# Calculated volume per atom and Fermi velocity for crystals of two elements

Below are the calculated volume per atom and Fermi velocity of 9 crystals of two elements. The calculations used MS2 as implemented in VASP. The mean atomic mass is not a result of the calculations, but follows directly from the chemical formula.

| crystal | structure | volume per atom (Å³) | mean atomic mass (u) | mean Fermi velocity (×10⁵ m/s) |
|---|---|---|---|---|
| In2Bi | antifluorite | 33.1 | 146.2 | 5.90 |
| GeSn2 | fluorite | 26.7 | 103.3 | 10.11 |
| CaCd2 | I4/mmm | 25.0 | 88.3 | 8.33 |
| PtTe2 | CdI2 type | 24.0 | 150.1 | 5.80 |
| PdTe2 | CdI2 type | 23.8 | 120.5 | 6.68 |
| ScAl | CsCl type | 18.8 | 36.0 | 5.09 |
| VIr3 | Cu3Au type | 13.6 | 156.9 | 5.21 |
| AlIr | CsCl type | 13.3 | 109.6 | 4.77 |
| NbN | wurtzite | 13.0 | 53.5 | 3.10 |

Crystals with a higher Fermi velocity tend to have a larger volume per atom as well, though not in every case. The comparison of CaCd2 with In2Bi runs against the tendency: the Fermi velocity of CaCd2 is higher (8.33 ×10⁵ m/s against 5.90 ×10⁵ m/s), whereas its volume per atom is smaller (25.0 Å³ against 33.1 Å³). Of all the entries, GeSn2 reaches the highest Fermi velocity and NbN the lowest, with 10.11 ×10⁵ m/s and 3.10 ×10⁵ m/s respectively. Although the Fermi velocity of In2Bi (5.90 ×10⁵ m/s) is close to that of PtTe2 (5.80 ×10⁵ m/s), the two differ noticeably in volume per atom, with 33.1 Å³ against 24.0 Å³.